Each row of the table is one of 10 single layers. The columns hold band gap and electron affinity. These were obtained from calculations with optB86b-vdW in VASP 6.6.1. Before these calculations, the structures had been relaxed with r2SCAN+D3(BJ).

```
crystal     band gap (eV)  electron affinity (eV)
AlClO                5.94                     2.0
BiBrO                2.45                     4.9
Cd2I3Cl              2.20                     4.2
GaSe                 2.02                     3.9
InSbS                1.79                     3.7
GaTe                 1.52                     3.9
PtSn2S6              1.47                     5.0
HfS2                 1.29                     5.2
NbI2O                0.90                     4.5
Sn4TeSe4S3           0.70                     5.4
```

Sorting by band gap gives a rough picture of the electron affinity. Crystals with a larger band gap mostly have a smaller electron affinity. BiBrO and GaTe are an example of an exception. Although the band gap of BiBrO is larger, at 2.45 eV against 1.52 eV, its electron affinity is larger, at 4.9 eV against 3.9 eV. The 4 crystals that contain sulfur have a mean electron affinity of 4.8 eV. The other crystals have a mean electron affinity of 3.9 eV. For Sn4TeSe4S3, the electron affinity is 5.4 eV. No other crystal in the table reaches this value. At the other end, AlClO has the smallest electron affinity, 2.0 eV.